We calculated the formation energy, lattice parameter a and density of 6 crystals of space group Fm-3m that contain tin at the PW91 level with VASP. The values are listed in the table below. The mean atomic mass requires no calculation, being determined by the composition of each crystal. As is typical of PW91, the calculated volumes are expected to be a little too large and the densities correspondingly a little too low.

```
crystal    mean atomic mass (u)  formation energy (eV/atom)  a (Å)  density (g/cm³)
Ti3Sn                        66                     -0.1765   6.60             6.06
SrSn2PbO6                    63                     -1.8706   8.23             7.49
Zr3Sn                        98                     -0.2079   7.09             7.32
Hf3Sn                       164                     -0.0134   7.02            12.54
SrCaSn2O6                    46                     -2.2262   8.18             5.60
Ni3Sn                        74                     -0.1425   5.94             9.33
```

On the whole, the lattice parameter a tends to be smaller where the formation energy is higher. SrSn2PbO6 and SrCaSn2O6 provide a counterexample. The formation energy of SrSn2PbO6 is higher (-1.8706 eV/atom against -2.2262 eV/atom), but the lattice parameter a of SrSn2PbO6 is larger (8.23 Å against 8.18 Å). The lattice parameter a neither rises nor falls consistently on going down the group in the series Ti3Sn 6.60 Å, Zr3Sn 7.09 Å, Hf3Sn 7.02 Å. The values of lattice parameter a span the interval between 5.94 Å, for Ni3Sn, and 8.23 Å, for SrSn2PbO6.